Calculated mean nearest-neighbour distance and density of crystals of space group Im-3

Below are calculated values of mean nearest-neighbour distance and density for 7 crystals of space group Im-3. The calculations used PBEsol in Quantum ESPRESSO. The column of mean atomic mass comes from the formula, not from the calculations.

```
crystal	mean nearest-neighbour distance (Å)	mean atomic mass (u)	density (g/cm³)
Ag12W	2.7681	114	10.958
LaRu4Sb12	2.6589	118	8.351
LaFe4Sb12	2.5690	107	8.143
NiSb3	2.5475	106	7.450
NiAs3	2.3675	71	6.591
LaFe4P12	2.2659	43	5.255
NiP3	2.2400	38	4.348
```

Of all entries, Ag12W shows the largest mean nearest-neighbour distance (2.7681 Å). The smallest mean nearest-neighbour distance belongs to NiP3 (2.2400 Å). Sorted by density, the crystals stand in exactly the same order as sorted by mean nearest-neighbour distance. There is no exception. Along NiP3 2.2400 Å, NiAs3 2.3675 Å, NiSb3 2.5475 Å, only one element changes, each time to the next one down its group. The mean nearest-neighbour distance grows with each step.